### Crystals of space group Fm-3m and their band gap and net spin moment per atom

Calculations with GPAW at the PBEsol level have now been completed for 6 crystals of space group Fm-3m, and the table gives their band gap and net spin moment per atom. The crystal structures used here had been relaxed beforehand with r2SCAN.

| crystal | band gap (eV) | net moment per atom (μB) |
|---|---|---|
| Li6VCl8 | 1.388 | 0.200 |
| Li6VBr8 | 1.204 | 0.200 |
| Li6VBr2Cl6 | 1.391 | 0.200 |
| CoWPb2O6 | 0.000 | 0.300 |
| Ba2CoWO6 | 0.000 | 0.300 |
| K2ReBr6 | 0.732 | 0.333 |

Looking across the table, net spin moment per atom tends to fall as band gap rises, although the trend is not strict. The trend does not hold for K2ReBr6 and CoWPb2O6. Although K2ReBr6 has the larger band gap (0.732 eV against 0.000 eV), its net spin moment per atom is larger: 0.333 μB against 0.300 μB. Averaged over the 3 crystals that contain vanadium, the band gap is 1.328 eV, compared with 0.244 eV for all others.